### Elastic constant C12, elastic constant C13, elastic constant C33 and elastic constant C44 for a set of crystals of space group P3m1

Listed here are 11 crystals of space group P3m1 with their elastic constant C12, elastic constant C13, elastic constant C33 and elastic constant C44, each obtained from a Stillinger-Weber calculation in LAMMPS.

| crystal | C12 (GPa) | C13 (GPa) | C33 (GPa) | C44 (GPa) |
|---|---|---|---|---|
| Cd6TeSeS4 | 35.17 | 31.2 | 108.82 | 31.72 |
| Cd4Hg2Se3S3 | 38.21 | 34.1 | 104.29 | 27.33 |
| Cd3Hg3TeS5 | 44.64 | 40.0 | 104.33 | 25.02 |
| Zn6Te5Se | 44.40 | 40.6 | 94.97 | 21.96 |
| ZnHg3Te2S2 | 43.15 | 42.0 | 91.91 | 18.50 |
| CdHg7Te2S6 | 45.39 | 43.5 | 96.02 | 19.57 |
| Hg6TeSeS4 | 47.35 | 44.0 | 93.95 | 18.74 |
| Zn3Hg3Se2S4 | 56.43 | 52.5 | 117.55 | 24.14 |
| Zn5HgS6 | 59.38 | 63.0 | 120.37 | 20.89 |
| Zn6TeSeS4 | 84.81 | 67.2 | 134.01 | 27.95 |
| Zn6TeS5 | 92.46 | 72.1 | 129.62 | 24.24 |

- As a rule, a higher elastic constant C13 goes along with a higher elastic constant C12 in this table.
- Against this trend, ZnHg3Te2S2 has a higher elastic constant C13 than Cd3Hg3TeS5 (42.0 GPa and 40.0 GPa), but its elastic constant C12 of 43.15 GPa is lower than the 44.64 GPa of Cd3Hg3TeS5.
- No steady trend in elastic constant C13 appears down the group in Zn6TeSeS4 67.2 GPa, Cd6TeSeS4 31.2 GPa, Hg6TeSeS4 44.0 GPa.
- At 72.1 GPa, the elastic constant C13 of Zn6TeS5 is the highest in the set, while Cd6TeSeS4 comes lowest with 31.2 GPa.
- The 6 crystals that contain zinc have a mean elastic constant C13 of 56.2 GPa, and the others one of 38.6 GPa.